# Point defects in crystals that contain caesium: calculated maximum atomic spin moment, distance to the site's neighbours, gap between filled and empty levels and change in volume per atom

Listed below are the calculated maximum atomic spin moment, distance to the site's neighbours, gap between filled and empty levels and change in volume per atom of 11 point defects in crystals that contain caesium. All values come from PBEsol calculations carried out in the unnamed code.

```
crystal,crystal structure,defect,max. spin moment of an atom (μB),mean distance to neighbours (Å),gap between filled and empty levels (eV),change in volume (%)
CsLaS2,R-3m,"Cd-doped, cell of 28 atoms",0.1,2.7872,0.000,-1.9
CsGeBr3,R3m,"Al-doped, cell of 35 atoms",0.1,2.5956,0.000,-1.9
CsKAs2F12,P-1,16.7% Si,0.2,1.6919,0.099,-0.7
CsAgC2,P4_2/mmc,"As-doped, cell of 32 atoms",0.2,1.7342,0.080,-0.6
Cs6Cl4O,R-3c,"S-doped, cell of 44 atoms",0.2,3.5109,0.000,-0.3
Cs4CdAsP,R3m,"Bi-doped, cell of 28 atoms",0.1,2.6393,0.310,-0.3
CsGdCdTe3,Cmcm,"Bi-doped, cell of 36 atoms",6.9,3.0907,0.000,-0.2
CsIO3,R3m,"N-doped, cell of 45 atoms",0.6,1.9106,0.410,0.2
Cs2NbCuSe4,Fddd,16.7% Zn,0.3,2.4377,0.145,0.7
CsAuO,I4/mmm,8.33% F,0.1,2.6685,0.358,1.0
Cs2SiF6,Fm-3m,"Sb-doped, cell of 36 atoms",0.2,2.0442,0.373,3.2
```

In most cases, the crystals with a larger change in volume per atom are also those with a larger gap between filled and empty levels. An exception is found in Bi-doped CsGdCdTe3 and CsKAs2F12 with 16.7% Si: although the change in volume per atom of Bi-doped CsGdCdTe3 is larger (-0.2 % against -0.7 %), its gap between filled and empty levels is smaller than that of CsKAs2F12 with 16.7% Si (0.000 eV against 0.099 eV).